# Crystals of space group F-43m: volume per atom and maximum zone-centre phonon frequency without LO shift

With optB88-vdW in SIESTA 5.4.2, the volume per atom and maximum zone-centre phonon frequency without LO shift were calculated for 16 crystals of space group F-43m. The table collects the results.

```json
[
  {"crystal": "Mg4SiSnO8", "volume per atom (Å³)": 10.81, "max. phonon at Γ, no LO shift (cm⁻¹)": 755.1},
  {"crystal": "LiMgAgSn", "volume per atom (Å³)": 19.29, "max. phonon at Γ, no LO shift (cm⁻¹)": 308.0},
  {"crystal": "LiMgPtSn", "volume per atom (Å³)": 17.34, "max. phonon at Γ, no LO shift (cm⁻¹)": 336.0},
  {"crystal": "SrLiZrNbO6", "volume per atom (Å³)": 13.48, "max. phonon at Γ, no LO shift (cm⁻¹)": 888.6},
  {"crystal": "Li2GaRh", "volume per atom (Å³)": 13.60, "max. phonon at Γ, no LO shift (cm⁻¹)": 421.2},
  {"crystal": "Mg4SiPbO8", "volume per atom (Å³)": 11.20, "max. phonon at Γ, no LO shift (cm⁻¹)": 712.5},
  {"crystal": "Li2GaPt", "volume per atom (Å³)": 14.13, "max. phonon at Γ, no LO shift (cm⁻¹)": 447.7},
  {"crystal": "LiMgAuSn", "volume per atom (Å³)": 18.95, "max. phonon at Γ, no LO shift (cm⁻¹)": 327.7},
  {"crystal": "KSrZrNbO6", "volume per atom (Å³)": 13.75, "max. phonon at Γ, no LO shift (cm⁻¹)": 859.2},
  {"crystal": "AgAu2Pd", "volume per atom (Å³)": 17.32, "max. phonon at Γ, no LO shift (cm⁻¹)": 170.5},
  {"crystal": "Li2GaAu", "volume per atom (Å³)": 15.25, "max. phonon at Γ, no LO shift (cm⁻¹)": 409.5},
  {"crystal": "Li2GaPd", "volume per atom (Å³)": 14.36, "max. phonon at Γ, no LO shift (cm⁻¹)": 422.1},
  {"crystal": "Li2GaIr", "volume per atom (Å³)": 13.61, "max. phonon at Γ, no LO shift (cm⁻¹)": 429.8},
  {"crystal": "MgCuPdSn", "volume per atom (Å³)": 16.92, "max. phonon at Γ, no LO shift (cm⁻¹)": 250.3},
  {"crystal": "LiMgPdSn", "volume per atom (Å³)": 17.45, "max. phonon at Γ, no LO shift (cm⁻¹)": 353.9},
  {"crystal": "MgAgPdSn", "volume per atom (Å³)": 18.51, "max. phonon at Γ, no LO shift (cm⁻¹)": 213.9}
]
```

Of all entries, LiMgAgSn has the largest volume per atom (19.29 Å³) and Mg4SiSnO8 the smallest (10.81 Å³). Across the table, a smaller volume per atom is mostly found in crystals whose maximum zone-centre phonon frequency without LO shift is higher. Not every pair follows this. LiMgAuSn has a higher maximum zone-centre phonon frequency without LO shift than AgAu2Pd, 327.7 cm⁻¹ against 170.5 cm⁻¹, yet its volume per atom is larger: 18.95 Å³ against 17.32 Å³. Averaged over the 4 crystals that contain oxygen, the volume per atom is 12.31 Å³, against 16.39 Å³ for the rest.